## Computed Debye temperature, bulk modulus and elastic constant C44 for crystals that contain gallium

Listed are 8 crystals that contain gallium with their Debye temperature, bulk modulus and elastic constant C44, each calculated with PET-OMat-S in UPET.

| crystal | structure | elastic Debye temperature (K) | bulk modulus (GPa) | C44 (GPa) |
|---|---|---|---|---|
| GaFeCo2 | Heusler | 461.2 | 192.4 | 131.4 |
| MnGa2Fe | P4/mmm | 347.2 | 98.7 | 65.5 |
| AlGa4As5 | I-4 | 329.2 | 60.8 | 49.2 |
| AlGa2In2As5 | I-4m2 | 281.5 | 55.6 | 40.5 |
| GaTlSeS | P4/mmm | 162.8 | 50.7 | 16.9 |
| Ga3InBSb5 | R3m | 230.4 | 47.3 | 22.3 |
| Ga3In4Sb6As | R3m | 207.7 | 40.3 | 19.1 |
| SrLi2Ga | R-3m | 196.9 | 20.2 | 10.0 |

- The elastic constant C44 ranges from 10.0 GPa for SrLi2Ga to 131.4 GPa for GaFeCo2.
- As a tendency, crystals whose Debye temperature is higher also have a higher elastic constant C44.
- An exception is SrLi2Ga: its Debye temperature is higher than that of GaTlSeS (196.9 K against 162.8 K), yet its elastic constant C44 is lower (10.0 GPa against 16.9 GPa).